For 6 point defects in crystals that contain aluminium, the gap between filled and empty levels and outward shift of the neighbours given here were obtained from PBEsol calculations carried out with Quantum ESPRESSO.

| crystal | crystal structure | defect | gap between filled and empty levels (eV) | mean outward shift of neighbours (Å) |
|---|---|---|---|---|
| AlIn2PN2 | Cm | In vacancy (site 3 of 4), cell of 35 atoms | 0.00 | −0.19 |
| Ti3Al | P6_3/mmc | Al-on-Ti antisite, cell of 24 atoms | 0.00 | 0.00 |
| ScAl2N3 | Cm | N vacancy (site 1 of 6), cell of 35 atoms | 0.37 | −0.07 |
| SrAl2B2O7 | R32 | B vacancy, cell of 35 atoms | 0.47 | −0.11 |
| Al2Ga3N5 | Cm | Al-on-Ga antisite (site 3 of 3), cell of 30 atoms | 2.64 | −0.05 |
| Al2O3 | C2/m | O vacancy (site 3 of 3), cell of 29 atoms | 3.43 | −0.03 |

No evident connection between the gap between filled and empty levels and the outward shift of the neighbours emerges from these data.